For 17 crystals of two elements, the mean nearest-neighbour distance, formation energy and density were calculated with PBEsol, using Quantum ESPRESSO. The results are gathered in the table below. We should keep in mind that the mean atomic mass is taken from the formula. It is not a calculated result.

```
crystal    structure  mean nearest-neighbour distance (Å)  formation energy (eV/atom)  density (g/cm³)  mean atomic mass (u)
Al3Pb     Cu3Au type                                3.080                       0.273            5.790                  72.0
AlPb            R-3m                                3.216                       0.267            7.945                 117.1
Cu2Ge          P-62m                                2.438                       0.140            8.148                  66.6
Ga2Sn       P6_3/mmc                                2.894                       0.036            6.809                  86.1
RhIr3         I4/mmm                                2.699                      -0.013           20.287                 169.9
Pd3Pt5        I4/mmm                                2.754                      -0.023           18.178                 161.8
ZnAg3     Cu3Au type                                2.827                      -0.036           10.106                  97.2
NbW3            Cmmm                                2.724                      -0.047           16.681                 161.1
GaN             R-3m                                1.746                      -0.080            5.844                  41.9
SnS      zinc blende                                2.776                      -0.133            3.802                  75.4
AlCu3          Fm-3m                                2.494                      -0.178            7.567                  54.4
Al5Ir           R-3c                                2.681                      -0.257            6.073                  54.5
Nb3Ir          Pm-3n                                2.629                      -0.424           11.738                 117.7
V3Si           Pm-3n                                2.393                      -0.516            5.980                  45.2
CdS           P6_3mc                                2.526                      -0.628            4.832                  72.2
YN           WC type                                2.438                      -1.411            5.943                  51.5
ZrO2          P3_121                                1.954                      -3.172            2.722                  41.1
```

- The mean nearest-neighbour distance of AlPb, 3.216 Å, is the largest in the table, while that of GaN, 1.746 Å, is the smallest.
- Crystals with a larger mean nearest-neighbour distance tend to have a higher mean atomic mass as well.
- Al3Pb and RhIr3 are one example that goes against this tendency. Al3Pb has the larger mean nearest-neighbour distance (3.080 Å against 2.699 Å), but its mean atomic mass is lower: 72.0 u against 169.9 u.